Survey of defect formation energy and gap between filled and empty levels in point defects in crystals that contain bromine

This table collects the defect formation energy and gap between filled and empty levels of 6 point defects in crystals that contain bromine. The values come from LDA calculations carried out in GPAW 26.7.0.

| crystal | crystal structure | defect | defect formation energy (eV) | gap between filled and empty levels (eV) |
|---|---|---|---|---|
| CsPbBr3 | I4/mcm | Pb vacancy, cell of 29 atoms | 2.982 | 0.0 |
| CsPb2Br5 | I4/mcm | Br vacancy (4-fold site), cell of 31 atoms | 3.489 | 0.0 |
| Cu2BrCl | P2_13 | Br-on-Cl antisite, cell of 32 atoms | 0.231 | 0.3 |
| MgSn2Br6 | P-31m | Mg-on-Sn antisite, cell of 27 atoms | −2.194 | 1.8 |
| RbKIBr | R3m | Rb-on-K antisite, cell of 28 atoms | 0.005 | 3.7 |
| Na2BrCl | R-3m | Cl-on-Br antisite, cell of 28 atoms | −0.327 | 4.2 |

The defect formation energy and the gap between filled and empty levels broadly move in opposite directions across the table. The trend does not hold for the Rb-on-K antisite in RbKIBr against the Mg-on-Sn antisite in MgSn2Br6. Although the Rb-on-K antisite in RbKIBr has a higher defect formation energy, 0.005 eV compared with −2.194 eV, its gap between filled and empty levels of 3.7 eV is larger than the 1.8 eV of the Mg-on-Sn antisite in MgSn2Br6. Only neutral defects are considered. The pure elements serve as the reservoir for exchanged atoms.